### Computed band gaps, crystals that contain tin

Calculations with optB88-vdW in CP2K gave the band gaps shown below for 12 crystals that contain tin. Before these calculations, all structures had been relaxed with PBE+D3(BJ). The column for mean atomic mass follows directly from each formula and involves no calculation of the crystal.

| crystal | structure | band gap (eV) | mean atomic mass (u) |
|---|---|---|---|
| MgSnO2 | Pm | 1.43 | 43.75 |
| ZrSnS4 | P3m1 | 0.88 | 56.36 |
| NbSnS4 | P2/m | 0.00 | 56.64 |
| ZrHfSnS6 | P3m1 | 0.78 | 64.53 |
| Sn2SeS3 | P3m1 | 0.57 | 68.76 |
| HfSn2Se2S4 | Cm | 0.41 | 78.01 |
| PtSn2Se2S4 | C2/m | 0.18 | 79.85 |
| Sn2Se3S | P3m1 | 0.48 | 84.40 |
| Sn4Te2Se3S3 | P3m1 | 0.00 | 88.59 |
| ZrHfSnSe6 | P3m1 | 0.23 | 95.81 |
| ZrSnTe4 | P2/m | 0.00 | 120.06 |
| ZrHfSnTe6 | P3m1 | 0.00 | 128.22 |

The band gap and the mean atomic mass tend to move in opposite directions. Where the band gap is larger, the mean atomic mass is mostly lower. Compare Sn2Se3S and NbSnS4. The band gap is 0.48 eV for Sn2Se3S and 0.00 eV for NbSnS4, and the mean atomic mass is 84.40 u for Sn2Se3S and 56.64 u for NbSnS4. The crystal with the larger band gap thus has the higher mean atomic mass, against the tendency.